### Defect formation energy and maximum shift of a host atom of silver vacancies

This entry covers 6 silver vacancies. Their defect formation energy and maximum shift of a host atom were calculated with LDA, using the unnamed plane-wave code.

| crystal | crystal structure | defect | defect formation energy (eV) | max. shift of a host atom (Å) |
|---|---|---|---|---|
| TiAg | P4/nmm | Ag vacancy, cell of 31 atoms | 1.380 | 0.0 |
| LiAg2 | P2/m | Ag vacancy (next to 10 Ag and 2 Li), cell of 23 atoms | 0.927 | 0.1 |
| Ti2InAg | P4mm | Ag vacancy, cell of 31 atoms | 1.137 | 0.1 |
| GaAgO2 | P3m1 | Ag vacancy, cell of 35 atoms | 0.848 | 0.1 |
| Cu2AgSn | P2_1/m | Ag vacancy, cell of 31 atoms | 0.408 | 0.2 |
| Cu3Ag3Sn2 | Pmm2 | Ag vacancy (site 2 of 2), −0.75% biaxial strain in the (100) plane, cell of 31 atoms | 0.145 | 0.3 |

The Ag vacancy in Cu3Ag3Sn2 has the largest maximum shift of a host atom in the table, at 0.3 Å. The Ag vacancy in TiAg has the smallest, at 0.0 Å. Sorting by maximum shift of a host atom roughly sorts by defect formation energy in the opposite direction. The match is not exact. The defects are neutral. Their energies are for atoms exchanged with the pure elements.